### Calculated substitution energy and density of states near the Fermi level of point defects in crystals that contain silicon

Calculations with r2SCAN in VASP 6.6.1 provided the substitution energy and density of states near the Fermi level of the 9 point defects in crystals that contain silicon listed here.

```
crystal      crystal structure                      defect  substitution energy (eV)  DOS within 0.4 eV of the Fermi level (states/eV per atom)
Ta5Si3                  I4/mcm  In-doped, cell of 32 atoms                       1.9                                                      0.318
NbSiAs                  P4/nmm  Bi-doped, cell of 24 atoms                       1.8                                                      0.231
Mo5Si3                  I4/mcm  Al-doped, cell of 48 atoms                       0.5                                                      0.595
WMoSi3Ge                  P4mm  Ga-doped, cell of 24 atoms                       0.4                                                      0.202
Si2Ge3C                   P3m1  Al-doped, cell of 24 atoms                       0.3                                                      0.128
Ti3VSi2Ge2                Pmmm  Al-doped, cell of 32 atoms                       0.0                                                      0.604
AlCo2Si2                 P-3m1  Ir-doped, cell of 45 atoms                      -0.1                                                      0.315
ThLaPt4Si4                Cmmm  As-doped, cell of 30 atoms                      -0.4                                                      0.370
Si3Ge3Sn2C2                 Cm  Ga-doped, cell of 30 atoms                      -0.7                                                      0.086
```

In this set, Ga-doped Si3Ge3Sn2C2 has the lowest substitution energy, -0.7 eV, and In-doped Ta5Si3 the highest, 1.9 eV. The substitution energy does not follow the density of states near the Fermi level in any clear way here. The density of states near the Fermi level hardly distinguishes In-doped Ta5Si3 from Ir-doped AlCo2Si2, at 0.318 states/eV per atom and 0.315 states/eV per atom. The substitution energy, at 1.9 eV and -0.1 eV, does. Energies of the neutral defects are referenced to the pure elements, with which atoms are exchanged.